The values of band gaps shown here for 10 crystals of two elements were obtained from calculations with LAK, run in VASP 6.6.1. The calculations start from structures that had previously been relaxed with rVV10. The mean atomic mass is not a result of the calculations, but follows directly from the chemical formula.

| crystal | band gap (eV) | mean atomic mass (u) |
|---|---|---|
| CoCl2 (R-3m) | 1.8 | 43.3 |
| SnS (Pnma) | 1.5 | 75.4 |
| SiP (C2/m) | 1.4 | 29.5 |
| WS2 (R3m) | 1.2 | 82.7 |
| WSe2 (P6_3/mmc) | 1.2 | 113.9 |
| SnSe (Pnma) | 1.1 | 98.8 |
| GeP (C2/m) | 0.9 | 51.8 |
| ReTe2 (P6_3/mmc) | 0.0 | 147.1 |
| ReTe2 (Pa-3) | 0.0 | 147.1 |
| PbP (C2/m) | 0.0 | 119.1 |

As a rule, though not without exceptions, the mean atomic mass is lower for crystals whose band gap is larger. The tendency does not hold for WSe2 and GeP. Although the band gap of WSe2 is larger (1.2 eV compared with 0.9 eV), its mean atomic mass of 113.9 u is higher than the 51.8 u of GeP.